### Fermi velocity and density of states near the Fermi level for a set of crystals with the fcc structure

For 6 crystals with the fcc structure, the Fermi velocity and density of states near the Fermi level were calculated with LDA using GPAW 26.7.0. The values are given below. The structures used were not relaxed with the present method but had been relaxed earlier with PBEsol.

```
crystal	mean Fermi velocity (×10⁵ m/s)	DOS within 0.2 eV of the Fermi level (states/eV per atom)
Ti	3.6	1.672
Zr	5.1	1.433
Rh	6.3	1.262
Ir	8.0	0.906
Li	9.0	0.447
Al	15.3	0.377
```

The order of the crystals by Fermi velocity is the exact reverse of their order by density of states near the Fermi level. Of all entries, Ti has the highest density of states near the Fermi level, at 1.672 states/eV per atom, while Al has the lowest density of states near the Fermi level, at 0.377 states/eV per atom.